Maximum atomic spin moments across a set of crystals that contain cobalt

Using the unnamed code at the r2SCAN+rVV10 level, we computed the maximum atomic spin moments of 6 crystals that contain cobalt. The table collects these results. The crystal structures had been relaxed with PBE before these calculations. The column with the mean atomic mass comes straight from the formula, not from the calculations.

```json
[
  {"crystal": "FeCoO3 (R3c)", "max. spin moment of an atom (μB)": 3.807, "mean atomic mass (u)": 33},
  {"crystal": "FeCo (Fd-3m)", "max. spin moment of an atom (μB)": 2.878, "mean atomic mass (u)": 57},
  {"crystal": "CoNi3O4 (Cmmm)", "max. spin moment of an atom (μB)": 2.587, "mean atomic mass (u)": 37},
  {"crystal": "ZnCoO2 (Cm)", "max. spin moment of an atom (μB)": 2.388, "mean atomic mass (u)": 39},
  {"crystal": "Co3Ge2 (P-6m2)", "max. spin moment of an atom (μB)": 1.396, "mean atomic mass (u)": 64},
  {"crystal": "CoAs (Pnma)", "max. spin moment of an atom (μB)": 0.375, "mean atomic mass (u)": 67}
]
```

The maximum atomic spin moment ranges from 0.375 μB for CoAs to 3.807 μB for FeCoO3. Crystals with a larger maximum atomic spin moment mostly have a lower mean atomic mass, although this is a tendency rather than a strict rule. A counterexample is found in FeCo and CoNi3O4: 2.878 μB against 2.587 μB in maximum atomic spin moment, so FeCo has the larger maximum atomic spin moment, but 57 u against 37 u in mean atomic mass, so its mean atomic mass is higher. If we take only the 3 crystals that contain oxygen, we find a mean maximum atomic spin moment of 2.927 μB, compared with 1.550 μB for all others.